**Values of minimum direct gaps in crystals that contain oxygen**

Using CP2K 2026.2 and PBE, we obtained the minimum direct gaps of 9 crystals that contain oxygen, listed in the table that follows. The geometries used throughout were relaxed beforehand with PBEsol, a different method from the one used for the properties. The mean atomic mass needs no calculation beyond the formula of each crystal.

```
crystal    structure  mean atomic mass (u)  minimum direct gap (eV)
MgSc4ZnO8      F-43m                 28.39                      3.7
Li8TiO6       P6_3cm                 13.29                      4.3
Zn2SiSnO6         R3                 37.35                      2.1
Ba2ScTaO6       Pmm2                 59.66                      1.4
HfTiO4       P-42_1m                 48.39                      2.4
KScTi2O6        Pmm2                 27.58                      3.1
NbO2          I4_1/a                 41.63                      0.5
TiGeO3           R-3                 33.70                      1.5
BaSrTi2O6       P4mm                 41.67                      1.9
```

As a rule, though not a strict one, the mean atomic mass decreases as the minimum direct gap increases. One departure concerns HfTiO4 and TiGeO3. With 2.4 eV, HfTiO4 has a larger minimum direct gap than TiGeO3 with 1.5 eV, but its mean atomic mass is higher: 48.39 u compared with 33.70 u. Of all the entries, Li8TiO6 reaches the largest minimum direct gap (4.3 eV), while NbO2 has the smallest minimum direct gap (0.5 eV).